This table holds calculated values, not measured ones: the minimum optical phonon frequency and elastic constant C12 of 9 crystals of four elements, obtained with CHGNet 0.3.0 in the chgnet package.

```
crystal    structure  min. optical phonon at Γ (cm⁻¹)  C12 (GPa)
SrFeCO2       P4/mmm                             -730      50.25
SrTiAl2O6     P4/mmm                             -422     122.49
Sr2VGaO6       Fm-3m                             -103     109.22
BaSrMn2O6      P-6m2                              -75      54.59
InAg2SbO5       P4mm                               23      86.10
Na2VOsO6         R-3                               31      89.30
MgCdCo4O6       P3m1                               31      82.07
TiAl2BiO6         R3                               82      85.96
Li2NbSbO6        R-3                              111      73.67
```

The elastic constant C12 ranges from 50.25 GPa for SrFeCO2 to 122.49 GPa for SrTiAl2O6. In this table I see no clear relation between the elastic constant C12 and the minimum optical phonon frequency. I follow the usual convention here and write imaginary phonon frequencies as negative numbers. Any negative value in the table therefore marks a structure that is not stable in this form.